What follows is a table of 17 crystals that contain chlorine. The minimum direct gaps in it were calculated at the G0W0@PBE level with ABINIT. The crystal structures were relaxed beforehand with PBE+D3(BJ), not with the method used for these values. The mean atomic mass column needs no calculation at all, since the formula fixes it.

```
crystal	minimum direct gap (eV)	mean atomic mass (u)
NaInCl4 (P3m1)	1.2	46.6
Ti2BrN2Cl (Pmm2)	1.5	39.9
InCuCl4 (P2/m)	1.7	53.4
AuBiCl4 (Cmmm)	1.9	91.3
InAuCl4 (C2/m)	2.5	75.6
Na2CuBr2Cl (P3m1)	3.0	50.8
BiClO (P4/nmm)	3.8	86.8
TiCdCl2O2 (Pmm2)	4.2	43.9
CaTiCl2O2 (Pmm2)	4.3	31.8
Zn2BrCl3 (P3m1)	4.9	52.8
MgCl2 (fluorite)	6.0	31.7
MgCdCl4 (P2/m)	6.1	46.4
SrHCl (P4/nmm)	6.2	41.4
MgZnCl4 (P2/m)	6.5	38.6
MgCl2 (Cmcm)	6.8	31.7
MgCl2 (Pmma)	7.1	31.7
MgCl2 (CdI2 type)	8.2	31.7
```

- If you sort by minimum direct gap, MgCl2 (CdI2 type) comes out on top with 8.2 eV and NaInCl4 at the bottom with 1.2 eV.
- There is a general tendency for the minimum direct gap to be smaller when the mean atomic mass is higher, but it is a tendency, not a strict rule.
- Zn2BrCl3 and Ti2BrN2Cl go against the trend. The mean atomic mass is higher for Zn2BrCl3 (52.8 u versus 39.9 u), but the minimum direct gap of Zn2BrCl3 (4.9 eV) is larger than that of Ti2BrN2Cl (1.5 eV).
- BiClO and NaInCl4 are also an exception. The mean atomic mass of BiClO (86.8 u) is higher than that of NaInCl4 (46.6 u), and still the minimum direct gap of BiClO (3.8 eV) is larger than the 1.2 eV of NaInCl4.
- Among the 6 crystals that contain magnesium, the mean minimum direct gap is 6.8 eV. The remaining crystals give 3.2 eV.